We calculate the density, band gap and mean nearest-neighbour distance of 12 crystals that contain tellurium with HSE06, using the unnamed code, and collect the results in the table below.

| crystal | density (g/cm³) | band gap (eV) | mean nearest-neighbour distance (Å) |
|---|---|---|---|
| Sc2AsTe (R-3m) | 5.349 | 0.000 | 2.7671 |
| LuTe (WC type) | 9.028 | 0.000 | 3.0558 |
| CdAu2GeTe4 (I-42m) | 7.156 | 0.000 | 2.6872 |
| HgPbTe2 (P-4m2) | 6.621 | 0.455 | 2.9384 |
| AlAgTe2 (P3m1) | 6.021 | 0.544 | 2.7596 |
| CdCu2GeTe4 (I-42m) | 5.907 | 0.749 | 2.6282 |
| Sn2Te5 (C2/m) | 5.668 | 0.941 | 2.8521 |
| GaInAg2TeSe3 (P1) | 5.653 | 1.131 | 2.5378 |
| MgCd4Te4Se (R3m) | 5.239 | 1.393 | 2.7736 |
| AlGaTe5 (I-4) | 5.337 | 1.847 | 2.6976 |
| Zn4CdTe4Se (Imm2) | 5.526 | 1.902 | 2.6048 |
| Zn2TeSe (P-4m2) | 5.387 | 1.979 | 2.5505 |

A larger band gap largely goes together with a lower density, though not for every pair of crystals. CdCu2GeTe4 departs from this trend: its band gap is larger than that of Sc2AsTe (0.749 eV against 0.000 eV), yet its density is higher (5.907 g/cm³ against 5.349 g/cm³). Crystals that contain selenium, 4 in number, reach a mean band gap of 1.601 eV, while the others reach 0.567 eV.